This table collects density and volume per atom for 8 elemental crystals, each calculated with BLYP in VASP.

| crystal | structure | density (g/cm³) | volume per atom (Å³) |
|---|---|---|---|
| Pt | bcc | 19.35 | 16.74 |
| Lu | fcc | 9.75 | 29.81 |
| Sn | C2/m | 6.38 | 30.89 |
| Eu | fcc | 5.81 | 43.40 |
| Pb | diamond | 7.26 | 47.40 |
| Tl | diamond | 6.68 | 50.77 |
| K | Cmcm | 0.84 | 77.09 |
| Cs | I4_1/amd | 1.76 | 125.17 |

- On the whole, volume per atom runs against density: where the density is higher, the volume per atom tends to be smaller.
- The trend does not hold for Pb and Sn. Although the density of Pb is higher (7.26 g/cm³ versus 6.38 g/cm³), its volume per atom is larger (47.40 Å³ versus 30.89 Å³).
- Pb has the larger volume per atom, yet it is denser than Sn because its atoms are heavier on average, at 207.2 u against 118.7 u. Density is mean atomic mass over volume per atom, so the heavier atoms more than make up for the extra room.
- The highest density in the table belongs to Pt, at 19.35 g/cm³, and the lowest to K, at 0.84 g/cm³.